Listed here are density of states near the Fermi level and mean nearest-neighbour distance for 7 films with (0001) faces. They were obtained from calculations with VASP 6.6.1 at the r2SCAN level.

```
crystal      crystal structure                     film  DOS within 0.2 eV of the Fermi level (states/eV per atom)  mean nearest-neighbour distance (Å)
Ti3Sn(0001)           P6_3/mmc                    7.0 Å                                                       1.67                                 2.87
Zr3Al(0001)           P6_3/mmc                    7.5 Å                                                       1.64                                 2.99
Zr3N2(0001)               R-3c                    5.2 Å                                                       0.98                                 2.10
NbSi2(0001)             P6_222                   10.9 Å                                                       0.73                                 2.58
Ir3W(0001)            P6_3/mmc                   11.0 Å                                                       0.64                                 2.64
In(0001)                   hcp                   15.8 Å                                                       0.47                                 3.29
LiAg(0001)                   –  10 Å, Ag at the surface                                                       0.35                                 2.70
```

In this table the density of states near the Fermi level is highest for Ti3Sn(0001) and lowest for LiAg(0001), with values of 1.67 states/eV per atom and 0.35 states/eV per atom. The mean nearest-neighbour distance and the density of states near the Fermi level show no consistent trend with respect to each other here.